Listed below are the mean nearest-neighbour distance and degree of spin polarisation near the Fermi level of 11 crystals of two elements, as calculated in VASP with rVV10.

| crystal | mean nearest-neighbour distance (Å) | degree of spin polarisation (%) |
|---|---|---|
| HfV (WC type) | 2.8805 | 50.3 |
| FeI2 (CdI2 type) | 2.8508 | 97.5 |
| FePd (WC type) | 2.6932 | 71.5 |
| FePt2 (P-3m1) | 2.6721 | 37.2 |
| FePd2 (P-3m1) | 2.6541 | 65.5 |
| FeTe (P4/nmm) | 2.6007 | 28.6 |
| Mn3Pt (Cu3Au type) | 2.5941 | 15.5 |
| VMn (WC type) | 2.5734 | 8.2 |
| CoNi (R-3m) | 2.4916 | 72.9 |
| V3Ga (Pm-3n) | 2.4712 | 2.1 |
| VS2 (P6_3mc) | 2.3729 | 3.5 |

- The highest degree of spin polarisation near the Fermi level in the table belongs to FeI2, at 97.5 %, while the lowest is that of V3Ga, at 2.1 %.
- The mean nearest-neighbour distance and the degree of spin polarisation near the Fermi level tend to increase together: crystals with a larger mean nearest-neighbour distance mostly show a higher degree of spin polarisation near the Fermi level.
- Compared with CoNi, FePt2 has the larger mean nearest-neighbour distance (2.6721 Å against 2.4916 Å) and nevertheless the lower degree of spin polarisation near the Fermi level (37.2 % against 72.9 %), contrary to the tendency.
- The 4 crystals that contain vanadium have a mean degree of spin polarisation near the Fermi level of 16.0 %, against 55.5 % for the remaining crystals.